**Calculated distance to the site's neighbours, maximum gap near the Fermi level and change in volume per atom for gallium-doped crystals**

This section looks at 10 gallium-doped crystals. For each of them, the distance to the site's neighbours, maximum gap near the Fermi level and change in volume per atom were calculated with PBE, using VASP.

| crystal | crystal structure | defect | mean distance to neighbours (Å) | max. gap near the Fermi level (eV) | change in volume (%) |
|---|---|---|---|---|---|
| SiGeO4 | P2_1 | Ga-doped, cell of 24 atoms | 1.8378 | 3.7 | 3.3 |
| MgZnO2 | R-3m | Ga-doped, cell of 28 atoms | 2.1178 | 2.1 | 1.8 |
| ZnCd2SeS2 | P3m1 | Ga-doped, cell of 24 atoms | 2.5432 | 0.3 | 1.7 |
| VCoSi | half-Heusler | Ga-doped, cell of 24 atoms | 2.4035 | 0.5 | 0.9 |
| MgZn4O5 | R3m | Ga-doped, cell of 30 atoms | 1.9191 | 0.6 | 0.7 |
| AlN | rock salt | Ga-doped, cell of 54 atoms | 2.0765 | 4.1 | 0.6 |
| ZnSiN2 | R3m | Ga-doped, −1.6% biaxial strain in the (0001) plane, cell of 28 atoms | 1.8509 | 0.9 | 0.6 |
| SnC | wurtzite | Ga-doped, −0.75% biaxial strain in the (0001) plane, cell of 36 atoms | 2.0925 | 0.9 | -0.4 |
| SiGeSn2O8 | Cmmm | Ga-doped, cell of 24 atoms | 2.0081 | 1.5 | -1.9 |
| GeSn3O8 | Pmmm | Ga-doped, cell of 24 atoms | 1.9976 | 0.8 | -2.0 |

No clear tendency links the distance to the site's neighbours to the change in volume per atom in these results. Of the crystals in the table, Ga-doped SiGeO4 has the largest change in volume per atom, at 3.3 %, and Ga-doped GeSn3O8 has the smallest change in volume per atom, at -2.0 %. A mean change in volume per atom of -1.4 % is found for the 3 crystals that contain tin, while the other crystals have a mean of 1.4 %. The change in volume per atom of Ga-doped SiGeO4 is 3.3 % and that of Ga-doped ZnSiN2 is 0.6 %, a clear difference, even though their distance to the site's neighbours is nearly the same (1.8378 Å and 1.8509 Å).